Table of computed maximum atomic spin moment, density of states near the Fermi level and distance to the site's neighbours for manganese-doped crystals that contain carbon

We compute the maximum atomic spin moment, density of states near the Fermi level and distance to the site's neighbours of 8 manganese-doped crystals that contain carbon with PBEsol, using VASP, and collect the results in the table below.

```
crystal    crystal structure                      defect  max. spin moment of an atom (μB)  DOS within 0.4 eV of the Fermi level (states/eV per atom)  mean distance to neighbours (Å)
TaVC2               I4_1/amd  Mn-doped, cell of 32 atoms                               2.0                                                        0.5                             2.09
TiTa2MoC2               P3m1  Mn-doped, cell of 24 atoms                               0.9                                                        0.5                             2.00
Ti2AlC              P6_3/mmc  Mn-doped, cell of 32 atoms                               1.0                                                        0.5                             1.99
Ta2NbC3                P-3m1  Mn-doped, cell of 24 atoms                               2.0                                                        0.4                             2.17
ZrTa2C3                P-3m1  Mn-doped, cell of 24 atoms                               2.5                                                        0.3                             2.22
TiTaC2                P4/mmm  Mn-doped, cell of 32 atoms                               1.8                                                        0.3                             2.16
TiTa2C3               I4/mmm  Mn-doped, cell of 30 atoms                               1.9                                                        0.3                             2.16
Hf2TiC3                P-3m1  Mn-doped, cell of 24 atoms                               2.4                                                        0.2                             2.17
```

The table spans distance to the site's neighbours values between 1.99 Å, for Mn-doped Ti2AlC, and 2.22 Å, for Mn-doped ZrTa2C3. A larger maximum atomic spin moment mostly goes with a larger distance to the site's neighbours in this set. Mn-doped TaVC2 and Mn-doped TiTaC2 illustrate a departure: the maximum atomic spin moment is 2.0 μB for Mn-doped TaVC2 and 1.8 μB for Mn-doped TiTaC2, but the distance to the site's neighbours of Mn-doped TaVC2 (2.09 Å) is smaller than that of Mn-doped TiTaC2 (2.16 Å).